### Sheets that contain germanium: mean nearest-neighbour distance and band gap

We ran r2SCAN in VASP on 12 sheets that contain germanium. What came out is the mean nearest-neighbour distance and band gap you see in the table.

```
crystal	mean nearest-neighbour distance (Å)	band gap (eV)
In2GeTe4	2.9114	0.00
Sc2GeTe2Se2	2.7369	0.15
GeBi2S4	2.6981	0.19
Ge2Sn2TeSe7	2.6217	0.18
Ge2Sn2P2IBr	2.6031	1.30
Ge3TeSeS4	2.4435	0.43
GeAsSe	2.3950	2.22
SiGe5P6	2.3186	1.88
Si5GeP6	2.2685	2.10
MgGeSn2O4	2.0538	2.82
MgGe2SnO4	2.0227	2.84
MgGe3O4	1.9947	2.62
```

For the mean nearest-neighbour distance, the two ends are In2GeTe4 at 2.9114 Å and MgGe3O4 at 1.9947 Å. Now compare the band gap with the mean nearest-neighbour distance. A larger band gap mostly comes with a smaller mean nearest-neighbour distance. Here's an exception. The band gap of GeBi2S4, 0.19 eV, is larger than the 0.18 eV of Ge2Sn2TeSe7. Even so, the mean nearest-neighbour distance of GeBi2S4 is larger: 2.6981 Å, where Ge2Sn2TeSe7 has 2.6217 Å.